## Electron affinity, ionisation energy and band gap in a set of films with (010) faces

This section reports calculated electron affinity, ionisation energy and band gap for 6 films with (010) faces. All values come from WC calculations carried out in Quantum ESPRESSO. Structural relaxation was carried out separately, with r2SCAN, before the present calculations were run.

| crystal | crystal structure | film | electron affinity (eV) | ionisation energy (eV) | band gap (eV) |
|---|---|---|---|---|---|
| Ga2InAs3(010) | Imm2 | 18.7 Å | 4.34 | 4.84 | 0.5 |
| OsP2(010) | Pnnm | 11.8 Å | 4.85 | 5.37 | 0.5 |
| Mg2TaN3(010) | C2/m | 9.2 Å | 4.04 | 4.64 | 0.6 |
| Cd2HgTe2S(010) | Imm2 | 8.9 Å | 4.33 | 5.20 | 0.9 |
| Ta2O5(010) | Cmmm | 13.0 Å | 4.65 | 5.63 | 1.0 |
| ZnWO4(010) | P2/c | 11.4 Å | 4.19 | 7.22 | 3.0 |

The ionisation energy and the band gap broadly rise together: entries whose ionisation energy is higher mostly have a band gap that is larger too. OsP2(010) and Mg2TaN3(010) illustrate an exception: the ionisation energy of OsP2(010) (5.37 eV) is higher than that of Mg2TaN3(010) (4.64 eV), but the band gap of OsP2(010) (0.5 eV) is smaller than that of Mg2TaN3(010) (0.6 eV).